Films that contain sulfur and their computed electron affinity, mean nearest-neighbour distance, surface energy and band gap

Below are electron affinity, mean nearest-neighbour distance, surface energy and band gap of 11 films that contain sulfur. They come from PBE calculations run in the unnamed code.

```
crystal            crystal structure    film  electron affinity (eV)  mean nearest-neighbour distance (Å)  surface energy (J/m²)  band gap (eV)
AuPS4(100)                       I-4  13.1 Å                   5.230                               2.1208                   -0.3            0.6
SnS2(110)                      I-42d  13.0 Å                   5.119                               2.3850                    0.5            1.5
TaAgS3(110)                     Cmcm   6.6 Å                   4.969                               2.4269                    0.7            0.4
CdSO4(100)                    Pmn2_1  16.4 Å                   4.821                               1.6215                    0.3            2.8
Ag4GeCS6(010)                     Cm  11.8 Å                   4.740                               2.1424                    0.0            0.7
CdHgS2(11-20)                    R3m   4.2 Å                   4.194                               2.4809                    0.2            1.6
Hg5Te2S3(11-20)                  R3m   4.4 Å                   3.974                               2.5447                    0.0            1.3
Mg3HgSeS3(11-20)                P3m1   6.2 Å                   3.782                               2.4383                    0.4            2.1
CdPbTeS(11-20)                   R3m   8.5 Å                   3.473                               2.6066                    0.1            1.8
Sn4PbTe2S3(11-20)                R3m   4.3 Å                   3.458                               2.7457                    0.1            1.2
Pb2SeS(110)                     P4mm  12.3 Å                   3.311                               2.8040                    0.1            1.2
```

As a tendency, a larger electron affinity goes with a smaller mean nearest-neighbour distance. The tendency does not hold for SnS2(110) and CdSO4(100). SnS2(110) has a larger electron affinity (5.119 eV vs. 4.821 eV). Its mean nearest-neighbour distance is nonetheless larger (2.3850 Å vs. 1.6215 Å).

The largest electron affinity belongs to AuPS4(100). The smallest belongs to Pb2SeS(110). The 3 crystals that contain lead have a mean electron affinity of 3.414 eV. The others average 4.604 eV.